Below you'll find elastic constant C13, Drude plasma energy and elastic constant C44 for 9 crystals that contain gold. These are calculated values. I used VASP 6.6.1 with PBEsol.

| crystal | C13 (GPa) | Drude plasma energy (eV) | C44 (GPa) |
|---|---|---|---|
| NiAuSn4 (P4/mmm) | 68 | 6.7 | 5.59 |
| Ag2AuSn (P-3m1) | 86 | 8.4 | 29.34 |
| GaAg2Au (P-6m2) | 93 | 7.1 | 30.18 |
| InAgAu2 (I-4m2) | 111 | 7.5 | 34.02 |
| In2CuAu (P-3m1) | 73 | 8.2 | 37.00 |
| In2Ni3Au (P6/mmm) | 69 | 5.0 | 39.31 |
| InCuAu2 (P4/mmm) | 135 | 8.4 | 45.79 |
| InCu2Au (P4/mmm) | 130 | 8.5 | 66.15 |
| InAuPd2 (P4/mmm) | 144 | 3.9 | 85.00 |

- InAuPd2 has the lowest Drude plasma energy here, 3.9 eV. At the other end is InCu2Au, with 8.5 eV.
- In this set, elastic constant C13 and Drude plasma energy look unrelated.
- Compare Ag2AuSn and InCu2Au. Their Drude plasma energies are close, 8.4 eV and 8.5 eV. Their elastic constants C13, 86 GPa and 130 GPa, are clearly apart.